Here are calculated volume per atom and band gap for 9 crystals that contain sulfur. The calculations were done with vdW-DF3-opt2 in Quantum ESPRESSO.

```
crystal,structure,volume per atom (Å³),band gap (eV)
SnTeS,P4_2mc,30.4,0.00
Hf2TeSe2S,P3m1,25.2,0.00
Li2CdSnS4,I-42m,22.4,1.74
AgGaS2,I-42d,21.5,0.84
LiGaSeS,I2_12_12_1,21.5,2.40
CdCu2SnS4,I-42m,21.2,0.00
BeAg2SnS4,I-42m,20.9,0.22
LaSO,Cmce,19.3,1.43
Al2W2S5O3,Imm2,15.2,0.00
```

In this set, volume per atom and band gap do not seem to be related in any clear way. LiGaSeS and CdCu2SnS4 have nearly the same volume per atom (21.5 Å³ and 21.2 Å³), but clearly different band gaps (2.40 eV and 0.00 eV).